**Calculated change in volume per atom and distance to the site's neighbours of point defects in crystals that contain germanium**

The following table gives calculated change in volume per atom and distance to the site's neighbours for 16 point defects in crystals that contain germanium. The calculations used PBEsol as implemented in the unnamed code.

| crystal | crystal structure | defect | change in volume (%) | mean distance to neighbours (Å) |
|---|---|---|---|---|
| Si7Ge4C3 | R3m | 8.33% P | -1.00 | 2.25 |
| BaMgAgGe2 | I-4m2 | In-doped, cell of 45 atoms | 1.03 | 2.80 |
| Al6Ge5 | R-3c | P-doped, cell of 66 atoms | -0.41 | 2.57 |
| SiGe9 | R3m | P-doped, cell of 40 atoms | 0.58 | 2.44 |
| SiGe5N8 | I-4 | O-doped, cell of 28 atoms | 1.48 | 1.93 |
| Si2Ge7Sn | R3m | 25% Ga | 0.55 | 2.46 |
| Ag2GeS3 | Cmc2_1 | Br-doped, cell of 48 atoms | 1.44 | 2.53 |
| FeCo2Ge | Heusler | 25% Ni | -0.99 | 2.46 |
| Si2Ge3SnN8 | Pm | V-doped, cell of 42 atoms | 1.75 | 1.92 |
| Si3Ge3N8 | Cc | Se-doped, cell of 28 atoms | 6.92 | 2.26 |
| SiGe | R3m | 12.5% P, +0.5% biaxial strain in the (0001) plane | -0.54 | 2.39 |
| In2Ge2O7 | C2/m | 25% Si | -2.54 | 1.65 |
| Si2Ge3Sn | Cm | 16.7% P | -1.45 | 2.42 |
| Si11Ge3 | Cm | Sn-doped, cell of 28 atoms | 1.63 | 2.55 |
| MgGeAs2 | I-42d | Se-doped, cell of 32 atoms | 1.41 | 2.61 |
| TiWSi2Ge2 | F222 | 25% V | -0.81 | 2.83 |

Knowing the change in volume per atom of one of these crystals gives little indication of its distance to the site's neighbours.